The table lists the maximum zone-centre phonon frequency without LO shift, mean nearest-neighbour distance and minimum optical phonon frequency of 7 crystals of four elements, calculated with LDA in SIESTA 5.4.2.

```
crystal	max. phonon at Γ, no LO shift (cm⁻¹)	mean nearest-neighbour distance (Å)	min. optical phonon at Γ (cm⁻¹)
CdHgTeSe (R3m)	189.4	2.677	22.9
Mg2HgAsP (P3m1)	296.3	2.656	95.3
MoSnSe2S2 (P-6m2)	363.1	2.569	35.1
ZrMoCN (R3m)	660.2	2.192	152.6
BaSrNb2O6 (P4/mmm)	691.2	2.166	88.5
ScNbPb2O6 (Pmm2)	756.7	2.050	-89.0
Na2CaH2Cl2 (P4/mmm)	1615.2	2.474	-399.5
```

The maximum zone-centre phonon frequency without LO shift tends to be lower where the mean nearest-neighbour distance is larger. An exception: the mean nearest-neighbour distance of Na2CaH2Cl2 is larger than that of BaSrNb2O6 (2.474 Å against 2.166 Å), but its maximum zone-centre phonon frequency without LO shift is higher (1615.2 cm⁻¹ against 691.2 cm⁻¹). In the table of phonon frequencies, a negative value stands for an imaginary frequency. Such a mode indicates that the structure, as given, is not stable.